## How crystals of space group I-42d compare in band gaps

For 6 crystals of space group I-42d, we calculate the band gaps with OFR2, running the calculations in VASP, and collect the results in the table below. We take the structures as relaxed with r2SCAN and do not relax them again. One column, the mean atomic mass, stands apart: the formula determines it, not the calculations.

| crystal | band gap (eV) | mean atomic mass (u) |
|---|---|---|
| Lu2SnTe | 0.43 | 149 |
| In2SnTe | 0.00 | 119 |
| InAuS2 | 0.00 | 94 |
| InAgS2 | 0.48 | 72 |
| NaInS2 | 2.12 | 50 |
| LiInS2 | 2.34 | 46 |

Sort the crystals by band gap, and their mean atomic masses mostly run the other way. Compare Lu2SnTe with InAuS2. The band gap is larger for Lu2SnTe, 0.43 eV against 0.00 eV, and still the mean atomic mass of Lu2SnTe is higher: 149 u against 94 u.